Below are calculated values of minimum direct gaps for 9 crystals that contain lead. The calculations used HSE06@PBE in GPAW. The crystal structures had been relaxed with PBEsol before these calculations. The mean atomic mass is given for reference. It follows from the formula alone.

| crystal | structure | mean atomic mass (u) | minimum direct gap (eV) |
|---|---|---|---|
| Cd2PbS3 | I-4m2 | 88.03 | 1.948 |
| Cs2SnPbIBr5 | Pmmm | 111.81 | 1.105 |
| Ba2PbAs2 | Cmc2_1 | 126.34 | 0.908 |
| CaLi2PbO4 | I-42m | 40.64 | 3.127 |
| PbZrO3 | Amm2 | 69.28 | 3.950 |
| Pb7TeSe6 | C2/m | 146.56 | 0.615 |
| SrPbNF | R3m | 81.96 | 2.375 |
| Li8PbO6 | R-3 | 23.91 | 4.209 |
| Sr2ZrPbO6 | P4/m | 56.97 | 3.182 |

The minimum direct gap is largest for Li8PbO6, with 4.209 eV. It is smallest for Pb7TeSe6, with 0.615 eV. In this table, the minimum direct gap tends to be smaller where the mean atomic mass is higher.

PbZrO3 and CaLi2PbO4 do not fit the tendency. The mean atomic mass is 69.28 u for PbZrO3 and 40.64 u for CaLi2PbO4. The minimum direct gap is 3.950 eV for PbZrO3 and 3.127 eV for CaLi2PbO4, so the minimum direct gap of PbZrO3 is larger. The mean minimum direct gap is 3.617 eV for the 4 crystals that contain oxygen. It is 1.390 eV for the remaining ones.